**Maximum atomic spin moment and maximum gap near the Fermi level of point defects in crystals that contain zirconium**

This table holds calculated values of maximum atomic spin moment and maximum gap near the Fermi level for 8 point defects in crystals that contain zirconium. The calculations used PBEsol and were run in VASP.

| crystal | crystal structure | defect | max. spin moment of an atom (μB) | max. gap near the Fermi level (eV) |
|---|---|---|---|---|
| ZrHfO4 | P2_1/m | 6.25% F | 0.162 | 3.64 |
| Zr3HfO8 | Pmm2 | Bi-doped, cell of 24 atoms | 0.173 | 2.98 |
| ZrHfGe2O8 | I-4 | F-doped, cell of 24 atoms | 0.324 | 2.59 |
| Zr2HfTiO8 | Cmmm | N-doped, cell of 24 atoms | 0.443 | 1.92 |
| Ba2ZrHfO6 | P4/mmm | V-doped, cell of 40 atoms | 0.917 | 1.71 |
| ZrTiPb2O6 | I4mm | 8.33% N | 0.427 | 1.67 |
| ZrTi3O8 | P2 | P-doped, cell of 24 atoms | 0.233 | 0.87 |
| ZrMn2SnO6 | R3 | Sb-doped, cell of 40 atoms | 4.325 | 0.61 |

The maximum gap near the Fermi level and the maximum atomic spin moment tend to move in opposite directions. Where the maximum gap near the Fermi level is larger, the maximum atomic spin moment is mostly smaller. Compare N-doped Zr2HfTiO8 and P-doped ZrTi3O8: the maximum gap near the Fermi level is 1.92 eV for N-doped Zr2HfTiO8 and 0.87 eV for P-doped ZrTi3O8, while the maximum atomic spin moment is 0.443 μB and 0.233 μB. Against the tendency, the maximum atomic spin moment of N-doped Zr2HfTiO8 is larger. Crystals that contain hafnium (5 in the table) reach a mean maximum gap near the Fermi level of 2.57 eV, compared with 1.05 eV for the rest. ZrHfO4 with 6.25% F reaches the largest maximum gap near the Fermi level in the table (3.64 eV), while Sb-doped ZrMn2SnO6 has the smallest (0.61 eV).